We calculated the electron affinity, ionisation energy and mean nearest-neighbour distance of 14 films with (110) faces at the PBEsol level with Quantum ESPRESSO. The values are listed in the table below.

<table>
<tr><th>crystal</th><th>crystal structure</th><th>film</th><th>electron affinity (eV)</th><th>ionisation energy (eV)</th><th>mean nearest-neighbour distance (Å)</th></tr>
<tr><td>CsSrCl3(110)</td><td>Cmcm</td><td>8.3 Å</td><td>2.1</td><td>6.87</td><td>2.879</td></tr>
<tr><td>CaCdTe2(110)</td><td>–</td><td>9 Å, Cd at the surface</td><td>5.3</td><td>5.37</td><td>2.926</td></tr>
<tr><td>Mg2P2O7(110)</td><td>C2/m</td><td>15.0 Å</td><td>2.3</td><td>7.36</td><td>1.626</td></tr>
<tr><td>YScN2(110)</td><td>P4/mmm</td><td>9.4 Å</td><td>3.2</td><td>3.18</td><td>2.229</td></tr>
<tr><td>Al4CO4(110)</td><td>Cmc2_1</td><td>9.6 Å</td><td>4.1</td><td>4.24</td><td>1.770</td></tr>
<tr><td>LiInO2(110)</td><td>I4_1/amd</td><td>9.2 Å</td><td>3.8</td><td>5.47</td><td>1.998</td></tr>
<tr><td>Sc4AlN5(110)</td><td>I4/m</td><td>4.9 Å</td><td>2.1</td><td>3.45</td><td>2.033</td></tr>
<tr><td>InN(110)</td><td>–</td><td>11 Å, In at the surface</td><td>4.9</td><td>5.30</td><td>2.120</td></tr>
<tr><td>MgSe(110)</td><td>zinc blende</td><td>8.4 Å</td><td>3.5</td><td>6.33</td><td>2.517</td></tr>
<tr><td>InAlN2(110)</td><td>P4/mmm</td><td>4.4 Å</td><td>3.7</td><td>3.87</td><td>2.065</td></tr>
<tr><td>HgSe(110)</td><td>–</td><td>9 Å, Se at the surface</td><td>4.8</td><td>5.27</td><td>2.589</td></tr>
<tr><td>TiO2(110)</td><td>P4_2/mnm</td><td>16.2 Å</td><td>5.7</td><td>7.33</td><td>1.889</td></tr>
<tr><td>K2SiF6(110)</td><td>Fm-3m</td><td>8.6 Å</td><td>1.5</td><td>8.33</td><td>1.940</td></tr>
<tr><td>Sc3InN4(110)</td><td>P4/mmm</td><td>9.0 Å</td><td>3.0</td><td>3.97</td><td>2.188</td></tr>
</table>

The mean nearest-neighbour distance and the electron affinity do not appear to be correlated in any obvious way for these crystals. A similar mean nearest-neighbour distance does not imply a similar electron affinity: LiInO2(110) and Sc4AlN5(110) have a mean nearest-neighbour distance of 1.998 Å and 2.033 Å respectively, whereas their electron affinities are 3.8 eV and 2.1 eV.